# Results for point defects in crystals that contain selenium: maximum gap near the Fermi level and maximum atomic spin moment

Listed are 10 point defects in crystals that contain selenium with their maximum gap near the Fermi level and maximum atomic spin moment, as calculated in VASP 6.6.1 with HSE03. Relaxation of the structures had been done with PBEsol, ahead of the calculations listed here.

| crystal | crystal structure | defect | max. gap near the Fermi level (eV) | max. spin moment of an atom (μB) |
|---|---|---|---|---|
| Sc2Te2Se | – | Se vacancy, sheet, cell of 34 atoms | 1.04 | 0.000 |
| SrMgSe2 | R-3m | Ag-doped, −1.5% biaxial strain in the (0001) plane, cell of 28 atoms | 2.71 | 0.063 |
| GeAsSe | – | Al-doped, sheet, cell of 24 atoms | 2.19 | 0.077 |
| BiSbTeSe2 | – | 14.3% I, sheet | 1.00 | 0.046 |
| Ge4Se3S | – | P-doped, sheet, cell of 32 atoms | 0.92 | 0.077 |
| MoSe2 | – | 7.14% P, sheet | 1.31 | 0.220 |
| Y2Te2Se | – | As-doped, sheet, cell of 35 atoms | 0.99 | 0.149 |
| Mg3ZnCd2Se6 | Cm | 8.33% P | 1.85 | 0.256 |
| Al2SeS | – | Al vacancy (next to 1 Al and 3 S), sheet, cell of 35 atoms | 1.86 | 0.081 |
| BaSe | I4/mmm | Ba vacancy, −0.75% biaxial strain in the (001) plane, cell of 31 atoms | 2.41 | 0.162 |

Sorting by maximum atomic spin moment gave no clear order in maximum gap near the Fermi level. In maximum atomic spin moment, the table spanned 0.000 μB (the Se vacancy in Sc2Te2Se) to 0.256 μB (Mg3ZnCd2Se6 with 8.33% P).